## Selected films with (111) faces and their calculated work function and mean nearest-neighbour distance

The table below lists the work function and mean nearest-neighbour distance of 15 films with (111) faces. All values were calculated with PBEsol in Quantum ESPRESSO 7.5.

| crystal | crystal structure | film | work function (eV) | mean nearest-neighbour distance (Å) |
|---|---|---|---|---|
| Sc(111) | – | 8 Å, Sc at the surface | 3.6 | 3.14 |
| Zr3Al(111) | Cu3Au type | 10.0 Å | 4.2 | 2.97 |
| Au(111) | fcc | 21.2 Å | 5.3 | 2.88 |
| Al(111) | fcc | 11.6 Å | 4.2 | 2.84 |
| Ti3Au(111) | Cu3Au type | 9.3 Å | 4.3 | 2.81 |
| Pt(111) | fcc | 20.5 Å | 5.8 | 2.76 |
| Pd(111) | fcc | 11.2 Å | 5.4 | 2.74 |
| Mg3Cu2Au3(111) | – | 9 Å, Mg at the surface | 4.2 | 2.73 |
| Rh(111) | fcc | 10.9 Å | 5.3 | 2.65 |
| Ir2Ru3(111) | – | 11 Å, Ir at the surface | 5.4 | 2.65 |
| TiZn3(111) | Cu3Au type | 8.9 Å | 4.1 | 2.61 |
| K2MoCl6(111) | Fm-3m | 22.5 Å | 5.1 | 2.59 |
| Ti2Ni(111) | – | 10 Å, Ti at the surface | 3.0 | 2.48 |
| MnNi3(111) | – | 8 Å, Ni at the surface | 4.9 | 2.45 |
| Cr(111) | bcc | 8.9 Å | 4.3 | 2.29 |

Within this table, the mean nearest-neighbour distance and the work function show no clear relation to each other. A comparison of averages gives a mean work function of 3.8 eV for the 3 crystals that contain titanium, against 4.8 eV for all other entries. For Pt(111) the mean nearest-neighbour distance is 2.76 Å and for Mg3Cu2Au3(111) it is 2.73 Å, almost the same value, while the work function amounts to 5.8 eV for the former and 4.2 eV for the latter.